**Worked example: minimum direct gaps of crystals that contain carbon**

For this exercise, 8 crystals that contain carbon were calculated with PW91 in VASP, and the table gives their minimum direct gaps. Before these calculations, the structures were relaxed with a different method, PBEsol. No calculation is needed for the mean atomic mass, which is determined by the formula alone.

```
crystal  structure  minimum direct gap (eV)  mean atomic mass (u)
Al4C3         R-3m                     2.03                 20.57
Si3GeC2     C222_1                     0.33                 30.15
SnCO4         C2/m                     1.46                 32.45
VGaC2       P6_3mc                     1.02                 36.17
Al2CS          R3m                     1.78                 24.51
SiC       wurtzite                     3.99                 20.05
Si2CO6        C222                     6.19                 18.24
LiC           Immm                     3.50                  9.48
```

On the whole, the minimum direct gap decreases as the mean atomic mass increases. Not every pair follows this. Although SnCO4 has a higher mean atomic mass than Si3GeC2 (32.45 u against 30.15 u), its minimum direct gap is larger (1.46 eV against 0.33 eV). The minimum direct gap ranges from 0.33 eV for Si3GeC2 up to 6.19 eV for Si2CO6.